# Mean nearest-neighbour distance and formation energy of crystals of space group Pmn2_1

This table gives calculated values of mean nearest-neighbour distance and formation energy for 6 crystals of space group Pmn2_1. The calculations were done with PBEsol in VASP 6.6.1. The mean atomic mass in the table is not a result of the calculations. It follows directly from the chemical formula.

```
crystal     mean nearest-neighbour distance (Å)  formation energy (eV/atom)  mean atomic mass (u)
TaAsO4                                   1.9094                      -2.056                  53.3
AlInS2                                   2.3543                      -0.688                  51.5
Ti2Ni2SiSn                               2.4103                      -0.633                  60.0
ZrCoSi2                                  2.4173                      -0.750                  51.6
PtIrSiGe                                 2.4371                      -0.622                 122.0
Zr2AlSb                                  2.7745                      -0.609                  82.8
```

As a rule, crystals with a larger mean nearest-neighbour distance also have a higher formation energy, though there are exceptions. Compare ZrCoSi2 with AlInS2. Although ZrCoSi2 has the larger mean nearest-neighbour distance of the two (2.4173 Å and 2.3543 Å), its formation energy of -0.750 eV/atom is lower than the -0.688 eV/atom of AlInS2. Of the crystals in the table, Zr2AlSb has the largest mean nearest-neighbour distance, at 2.7745 Å, and TaAsO4 has the smallest, at 1.9094 Å.